The table lists the gap between filled and empty levels and maximum atomic spin moment of 8 point defects in crystals that contain oxygen, as calculated with HISS in the unnamed code. The crystal structures had been relaxed with r2SCAN before these calculations were made.

| crystal | crystal structure | defect | gap between filled and empty levels (eV) | max. spin moment of an atom (μB) |
|---|---|---|---|---|
| CaCl2O4 | – | Cl vacancy, sheet, cell of 27 atoms | 4.0 | 0.4 |
| Ba2LaRuO6 | P-1 | S-doped, cell of 40 atoms | 2.6 | 2.0 |
| TiO2 | P4_2/mnm | Rh-doped, cell of 48 atoms | 2.5 | 0.7 |
| TiAl2O5 | Cmcm | Zn-doped, cell of 48 atoms | 1.5 | 0.4 |
| LiRuBi2O6 | P2_1/c | O vacancy (4-fold site), cell of 39 atoms | 1.4 | 1.9 |
| PbTiO3 | P4mm | P-doped, cell of 40 atoms | 0.7 | 0.3 |
| CuScO2 | P6_3/mmc | middle pair of P dopants, cell of 32 atoms | 0.6 | 0.3 |
| Sr3GeO5 | P-43m | Al-doped, cell of 36 atoms | 0.0 | 0.3 |

The gap between filled and empty levels ranges from 0.0 eV for Al-doped Sr3GeO5 to 4.0 eV for the Cl vacancy in CaCl2O4. A tendency is seen for the maximum atomic spin moment to rise with the gap between filled and empty levels: a larger gap between filled and empty levels mostly goes with a larger maximum atomic spin moment. An exception is found in the Cl vacancy in CaCl2O4 and the O vacancy in LiRuBi2O6: the gap between filled and empty levels of the Cl vacancy in CaCl2O4 is larger (4.0 eV against 1.4 eV), yet its maximum atomic spin moment is smaller (0.4 μB against 1.9 μB).